The values of formation energy, mean nearest-neighbour distance and minimum direct gap below were calculated, not measured. They cover 11 crystals of space group Cmmm and were obtained with PBEsol in GPAW.

```
crystal	formation energy (eV/atom)	mean nearest-neighbour distance (Å)	minimum direct gap (eV)
Sr3Zr2HfO9	-3.352	2.230	3.67
Ge3CO8	-1.055	1.756	0.74
LiAlBr4	-1.351	2.507	2.41
YSc2F9	-4.000	2.026	6.43
TlBiI4	-0.654	3.108	0.92
Ge3SnO8	-1.731	1.912	1.13
ScNbO4	-3.116	1.988	2.22
SiSn2CO8	-1.396	1.663	0.32
Nb2O5	-2.714	1.924	2.15
AlCuCl4	-1.128	2.334	1.28
InAsF4	-1.771	2.141	1.44
```

YSc2F9 has the largest minimum direct gap in the table, at 6.43 eV. SiSn2CO8 has the smallest, at 0.32 eV. Where the formation energy is higher, the minimum direct gap is usually smaller. One exception involves LiAlBr4 and InAsF4. Of the two, LiAlBr4 has the higher formation energy, −1.351 eV/atom to −1.771 eV/atom. Its minimum direct gap, at 2.41 eV, is larger than the 1.44 eV of InAsF4.